## Computed elastic constant C11, elastic constant C12 and Poisson's ratio for crystals of space group Pm-3m

Using UPET with PET-OMAD-S, the elastic constant C11, elastic constant C12 and Poisson's ratio were computed for 17 crystals of space group Pm-3m. The table below summarises the results. The mean atomic mass given in the table was not a result of the calculations but followed from the chemical formula.

```
crystal   C11 (GPa)  C12 (GPa)  mean atomic mass (u)  Poisson's ratio
HfTa3CN3        667     123.70                  96.9            0.287
ZrW3N4          649     234.38                  87.3            0.360
HfTi3CN3        562      95.44                  47.0            0.226
Zr3HfN4         548      99.35                  63.5            0.261
Zr4C3N          490      86.53                  51.9            0.218
InNi3N          302     139.88                  61.0            0.342
AlIn3N4         296     136.82                  53.4            0.250
Ti3InC          283      78.38                  54.1            0.272
YIn3N4          278      98.98                  61.2            0.239
Si              241      28.64                  28.1            0.325
Sc3SnB          198      27.01                  52.9            0.180
Lu3TlC          190      35.80                 148.3            0.200
Lu3PbC          188      37.36                 148.8            0.221
As              177      34.74                  74.9            0.271
Sc3GaPb         158       4.40                  82.4            0.210
Ge              156      28.19                  72.6            0.335
Zn3GaN          109      92.11                  56.0            0.444
```

No crystal in the table exceeded ZrW3N4 in elastic constant C12 (234.38 GPa), and none fell below Sc3GaPb (4.40 GPa). On the whole, where the elastic constant C12 was higher, the elastic constant C11 was higher too. One exception was Zn3GaN, whose elastic constant C12 of 92.11 GPa was higher than the 28.64 GPa of Si, while its elastic constant C11, 109 GPa, was lower than that of Si, 241 GPa. AlIn3N4 and HfTi3CN3 formed another exception. Even though AlIn3N4 showed a higher elastic constant C12 than HfTi3CN3 (136.82 GPa and 95.44 GPa), the elastic constant C11 calculated for AlIn3N4, 296 GPa, was lower than the 562 GPa calculated for HfTi3CN3. The crystals Zr3HfN4 and YIn3N4 had nearly the same elastic constant C12 (99.35 GPa and 98.98 GPa) but clearly different values of elastic constant C11 (548 GPa and 278 GPa).